Below are 10 crystals of space group C2 that contain carbon with their lattice parameter c and density. The values come from SevenNet-0 calculations in SevenNet 0.13.0. The mean atomic mass is not a calculated result. It follows from the formula.

| crystal | c (Å) | density (g/cm³) | mean atomic mass (u) |
|---|---|---|---|
| Si2SnCO8 | 7.073 | 3.4 | 26.2 |
| SnC2O6 | 5.105 | 4.2 | 26.5 |
| SnC3O8 | 6.618 | 4.0 | 23.6 |
| ZrHf5C2 | 6.249 | 11.1 | 126.0 |
| Si3GeC2 | 6.786 | 3.8 | 30.2 |
| ZrHf2CN2 | 5.640 | 11.1 | 81.4 |
| Si3CO8 | 6.619 | 2.5 | 18.7 |
| NbMoCN | 5.943 | 8.1 | 53.7 |
| Ti3MoSi2C6 | 6.443 | 4.2 | 30.6 |
| Si5SnC6 | 6.372 | 4.0 | 27.6 |

- Of all the entries, Si2SnCO8 has the largest lattice parameter c, at 7.073 Å. The smallest is that of SnC2O6, at 5.105 Å.
- There is a general tendency for the density to decrease as the lattice parameter c increases.
- The tendency does not hold for ZrHf5C2 and SnC2O6. Although ZrHf5C2 has the larger lattice parameter c of the two (6.249 Å, 5.105 Å), its density of 11.1 g/cm³ is higher than the 4.2 g/cm³ of SnC2O6.
- Splitting the table, the 5 crystals that contain silicon average 6.659 Å in lattice parameter c, while the others average 5.911 Å.

Whether each of these crystals can be made is not something such calculations reveal, and some are known only on paper.